Young's modulus, elastic constant C33 and bulk modulus of crystals of space group P3m1

Calculated values of Young's modulus, elastic constant C33 and bulk modulus are reported here for 15 crystals of space group P3m1. They were obtained with UPET 0.3.1 at the PET-OMat-S level.

```
crystal	Young's modulus (GPa)	C33 (GPa)	bulk modulus (GPa)
Al2InSbAs2	75	108	53.5
In2BSb2As	57	112	48.2
HgPbTeSe	9	37	30.0
Mg2Cd2HgS5	48	83	53.3
CoNi3Cu8Ag4	127	220	133.8
MgHg5S6	44	82	49.9
ZrHf2B2C	240	249	181.2
AlIn5Sb3As3	53	83	42.3
Ti2AlW2C3	337	358	209.3
ZrHfMo4N6	440	637	288.5
Al4In4Sb5As3	58	92	46.2
TiCo6Si3Sn3	194	373	159.2
NiCuSnBi	92	127	83.2
In6SbAs4P	61	90	46.5
CoNiSn	85	289	147.2
```

- The Young's modulus and the bulk modulus are positively correlated in this set, in that a higher Young's modulus usually goes together with a higher bulk modulus.
- Al4In4Sb5As3 and Mg2Cd2HgS5 provide a counterexample. The Young's modulus of Al4In4Sb5As3 is higher (58 GPa against 48 GPa), but the bulk modulus of Al4In4Sb5As3 is lower (46.2 GPa against 53.3 GPa).
- The same departure from the trend is seen for AlIn5Sb3As3 and MgHg5S6: the Young's modulus is higher for AlIn5Sb3As3 (53 GPa) than for MgHg5S6 (44 GPa), but the bulk modulus of AlIn5Sb3As3 (42.3 GPa) is lower than that of MgHg5S6 (49.9 GPa).
- ZrHfMo4N6 shows the highest bulk modulus of all entries, 288.5 GPa. At the other end of the range lies HgPbTeSe, with 30.0 GPa.
- Taking the 5 entries that contain indium separately, we obtain a mean bulk modulus of 47.3 GPa, against 133.6 GPa for the rest of the table.